Electron affinity, band gap and ionisation energy of sheets that contain molybdenum

Take 13 sheets that contain molybdenum. Their electron affinity, band gap and ionisation energy were worked out with HSE06@PBE in GPAW 26.7.0, and that is what the table shows. The starting point is a set of structures relaxed with rev-vdW-DF2, a different method from the one behind these results.

| crystal | form | electron affinity (eV) | band gap (eV) | ionisation energy (eV) |
|---|---|---|---|---|
| MoTe2 | turned 180°, Te over a hollow | 3.47 | 1.5 | 4.965 |
| MoS2 | 3 layers | 3.93 | 1.6 | 5.569 |
| WMoSe4 | single layer | 3.32 | 2.0 | 5.330 |
| MoSnO5 | 2 layers | 5.38 | 4.1 | 9.507 |
| MoO3 | single layer | 6.33 | 3.2 | 9.568 |
| WMoTe2Se2 | single layer | 3.21 | 1.8 | 5.015 |
| WMoBr4O4 | 2 layers | 5.39 | 2.2 | 7.559 |
| WMoTe3Se | 2 layers | 3.30 | 1.4 | 4.677 |
| MoCl3 | 2 layers | 4.27 | 1.7 | 5.923 |
| CdMoTeO6 | single layer | 4.33 | 4.6 | 8.945 |
| MoSe2 | turned 180°, Se over Mo | 3.61 | 1.7 | 5.299 |
| MoSiH4N2 | single layer | 3.94 | 3.1 | 7.002 |
| MoBr2O2 | 2 layers | 5.33 | 2.3 | 7.613 |

If you run down the column, MoO3 has the largest electron affinity at 6.33 eV, and WMoTe2Se2 has the smallest at 3.21 eV. There is a tendency here: where the ionisation energy is higher, the electron affinity is usually larger too. The tendency does not hold for every pair. CdMoTeO6 has the higher ionisation energy (8.945 eV against 7.559 eV for WMoBr4O4), yet its electron affinity of 4.33 eV is smaller than that of WMoBr4O4, at 5.39 eV. The 5 crystals that contain oxygen have a mean electron affinity of 5.35 eV, while the others average 3.63 eV.